# Computed Fermi velocity, mean nearest-neighbour distance and density for crystals with the Heusler structure that contain silver

For 14 crystals with the Heusler structure that contain silver, the Fermi velocity, mean nearest-neighbour distance and density were calculated with r2SCAN in VASP. The results are given in the following table.

| crystal | mean Fermi velocity (×10⁵ m/s) | mean nearest-neighbour distance (Å) | density (g/cm³) |
|---|---|---|---|
| Li2TlAg | 11.3 | 2.83 | 7.731 |
| Ni2AgSi | 6.5 | 2.52 | 8.555 |
| BeAgPt2 | 10.8 | 2.64 | 14.799 |
| Li2AlAg | 11.1 | 2.70 | 4.081 |
| InNi2Ag | 5.5 | 2.65 | 9.854 |
| MnAg2Si | 8.3 | 2.76 | 7.705 |
| Al2NiAg | 11.3 | 2.62 | 6.628 |
| Ni2AgGe | 6.0 | 2.56 | 9.578 |
| LiAlAg2 | 12.7 | 2.72 | 6.704 |
| MnAg2Sn | 8.8 | 2.88 | 8.747 |
| AlCu2Ag | 13.1 | 2.61 | 7.954 |
| MgAg2Au | 13.0 | 2.83 | 10.389 |
| Lu2TlAg | 4.1 | 3.14 | 11.537 |
| Ni2AgSn | 6.6 | 2.65 | 9.953 |

Of the crystals in the table, Lu2TlAg has the largest mean nearest-neighbour distance, at 3.14 Å, and Ni2AgSi has the smallest, at 2.52 Å. Comparing density with mean nearest-neighbour distance across the table does not reveal a consistent trend.